# Crystals with the zinc-blende structure and their volumes per atom

Below you'll find 19 crystals with the zinc-blende structure with their volumes per atom. These are calculated values. The method was PBE+SOC, run in the unnamed code. The mean atomic mass is simply taken from the composition.

| crystal | mean atomic mass (u) | volume per atom (Å³) |
|---|---|---|
| AlN | 20.5 | 10.7 |
| TiC | 29.9 | 13.2 |
| CuO | 39.8 | 11.6 |
| GaN | 41.9 | 11.8 |
| BAs | 42.9 | 13.9 |
| SrO | 51.8 | 22.1 |
| BeTe | 68.3 | 22.7 |
| GaAs | 72.3 | 23.7 |
| InP | 72.9 | 26.5 |
| BaS | 84.7 | 43.5 |
| GdO | 86.6 | 19.5 |
| InAs | 94.9 | 29.6 |
| CdSe | 95.7 | 29.7 |
| GaSb | 95.7 | 30.0 |
| MoSb | 108.9 | 28.8 |
| InSb | 118.3 | 36.5 |
| SnTe | 123.2 | 47.1 |
| HgSe | 139.8 | 30.3 |
| HgTe | 164.1 | 36.4 |

The volume per atom ranges from 10.7 Å³ for AlN to 47.1 Å³ for SnTe. Crystals with a higher mean atomic mass mostly have a larger volume per atom as well. It is a tendency, not a strict rule. Compare MoSb with BaS. MoSb has the higher mean atomic mass of the two, 108.9 u against 84.7 u. Its volume per atom is still smaller, 28.8 Å³ against 43.5 Å³.